Table of crystals of space group I-42m with volume per atom, elastic constant C44, maximum zone-centre phonon frequency without LO shift and band gap

For 8 crystals of space group I-42m I calculated the volume per atom, elastic constant C44, maximum zone-centre phonon frequency without LO shift and band gap with PBEsol, using VASP, and collected the results in the table below.

| crystal | volume per atom (Å³) | C44 (GPa) | max. phonon at Γ, no LO shift (cm⁻¹) | band gap (eV) |
|---|---|---|---|---|
| Li3NbO4 | 11.311 | 47 | 807.31 | 5.311 |
| KNa2AsO4 | 15.084 | 25 | 774.68 | 3.537 |
| LiAg2PS4 | 20.535 | 22 | 496.49 | 1.645 |
| CsAg2PS4 | 23.321 | 4 | 509.16 | 1.150 |
| Mg2GaCuSe4 | 23.762 | 25 | 302.40 | 0.953 |
| Zn2InCuS4 | 19.996 | 44 | 334.12 | 0.797 |
| Zn3CdO4 | 12.823 | 51 | 519.56 | 0.199 |
| TlAgHg2Te4 | 34.348 | 19 | 144.82 | 0.000 |

- Looking down the columns, crystals with a higher maximum zone-centre phonon frequency without LO shift usually show a smaller volume per atom.
- CsAg2PS4 and Zn2InCuS4 go against the trend. The maximum zone-centre phonon frequency without LO shift is higher for CsAg2PS4 (509.16 cm⁻¹ versus 334.12 cm⁻¹), but the volume per atom of CsAg2PS4 (23.321 Å³) is larger than that of Zn2InCuS4 (19.996 Å³).
- The highest maximum zone-centre phonon frequency without LO shift in the table belongs to Li3NbO4 (807.31 cm⁻¹). The lowest belongs to TlAgHg2Te4 (144.82 cm⁻¹).

With PBEsol, calculated band gaps are usually smaller than the measured values.